Using GPAW with PBEsol, electron affinity and ionisation energy were computed for 8 films with (010) faces, and these values make up the table below. The crystal structures used here had previously been relaxed with r2SCAN.

\begin{tabular}{lrrrr}
\hline
crystal & crystal structure & film & electron affinity (eV) & ionisation energy (eV) \\
\hline
Cd3SeS2(010) & Imm2 & 6.3 Å & 4.194 & 5.723 \\
Al2InBi2As(010) & Cm & 6.7 Å & 4.418 & 4.480 \\
Al2GaSb3(010) & Imm2 & 6.5 Å & 4.581 & 4.696 \\
MgCd2Te2Se(010) & Cm & 9.0 Å & 3.912 & 5.683 \\
Ga4Sb3As(010) & Cm & 6.4 Å & 4.552 & 4.664 \\
Si3Sn(010) & Fmm2 & 4.8 Å, H-capped & 3.941 & 4.995 \\
Ta2O5(010) & Cmmm & 19.7 Å & 4.921 & 5.660 \\
NaMoO3F(010) & P2\_1/m & 7.4 Å & 5.119 & 8.095 \\
\hline
\end{tabular}

Plotted against each other, ionisation energy and electron affinity would show no clear trend in this table. Similar ionisation energy does not guarantee similar electron affinity, as MgCd2Te2Se(010) (5.683 eV, 3.912 eV) and Ta2O5(010) (5.660 eV, 4.921 eV) show.